The table lists mean nearest-neighbour distance and surface energy for 19 films that contain silicon. All values were calculated with MACE-MPA-0 in MACE.

```
crystal,crystal structure,film,mean nearest-neighbour distance (Å),surface energy (J/m²)
CoMoSi(100),Pnma,6.0 Å,2.3142,3.19
VCoSi(010),Pnma,3.5 Å,2.3148,2.35
FeSi(001),P2_13,6.6 Å,2.3022,2.13
TiSiC2(10-10),P6_3mc,14.0 Å,1.8868,1.91
Si2N2O(110),Cmc2_1,18.8 Å,1.6689,1.80
TiMoSi2Ge2(100),C2,8.4 Å,2.5660,1.54
SiC(100),Pmma,9.0 Å,1.7704,1.53
PtSi(100),Pnma,5.7 Å,2.3874,1.42
ZrCuSiP(100),P4/nmm,3.6 Å,2.4036,1.40
CoNi2Si6(100),I4/mmm,7.6 Å,2.3112,1.34
NiSi(001),P2_13,9.0 Å,2.3280,1.24
TiPtSi2(100),Pmn2_1,8.1 Å,2.5023,1.23
NiIrSi2(110),Pmm2,8.9 Å,2.3470,1.14
EuPd2Si2(100),I4/mmm,4.2 Å,2.5500,1.05
Si2GeC(100),Pmn2_1,10.1 Å,2.0225,1.02
Si3GeSn2C4(11-20),R3m,3.4 Å,1.9317,0.92
ZrSiC2(11-20),P6_3mc,8.2 Å,1.9188,0.66
SiCO4(010),Cc,11.7 Å,1.3981,0.51
MgSiO3(100),C2/m,6.3 Å,1.7293,0.19
```

The highest surface energy is found for CoMoSi(100) (3.19 J/m²), the lowest for MgSiO3(100) (0.19 J/m²). No consistent trend links the surface energy to the mean nearest-neighbour distance across these crystals. TiMoSi2Ge2(100) and SiC(100) have nearly the same surface energy (1.54 J/m² and 1.53 J/m²), but their mean nearest-neighbour distance differs clearly: 2.5660 Å against 1.7704 Å.